Results for films that contain titanium: work function and density of states near the Fermi level

Calculations with LDA in GPAW give the work function and density of states near the Fermi level for each of the 13 films that contain titanium in the table. The crystal structures were relaxed beforehand with r2SCAN.

| crystal | crystal structure | film | work function (eV) | DOS within 0.2 eV of the Fermi level (states/eV per atom) |
|---|---|---|---|---|
| TiTaSi4(100) | Amm2 | 8.8 Å | 4.8 | 0.49 |
| TiCoSi4(010) | Amm2 | 3.5 Å | 4.8 | 0.76 |
| ZrTiSi2Ge2(100) | C2 | 6.6 Å | 4.4 | 0.60 |
| TiMoN(110) | I4_1md | 4.4 Å | 3.9 | 0.99 |
| ZrTiCN(110) | P4/mmm | 11.2 Å | 3.5 | 0.36 |
| TiRuO4(001) | P2_1/c | 7.3 Å | 5.9 | 0.55 |
| Ti2MoSi6(001) | C222 | 6.5 Å | 3.9 | 0.88 |
| TiTa2C3(001) | Immm | 14.0 Å | 4.3 | 0.34 |
| Hf2TiN3(100) | P2_1/m | 5.4 Å | 4.2 | 0.46 |
| TiAl3(111) | Cu3Au type | 11.4 Å | 4.6 | 0.39 |
| TiSi(100) | Cmmm | 5.4 Å | 4.2 | 0.94 |
| TiAl(100) | P4/nmm | 7.0 Å | 3.7 | 0.92 |
| TiPtGe2(010) | Pmc2_1 | 12.9 Å | 5.1 | 0.69 |

In this table, the density of states near the Fermi level and the work function show no clear relation to each other. With 0.99 states/eV per atom, the density of states near the Fermi level of TiMoN(110) is the highest in the table. The density of states near the Fermi level of TiTa2C3(001), 0.34 states/eV per atom, is the lowest.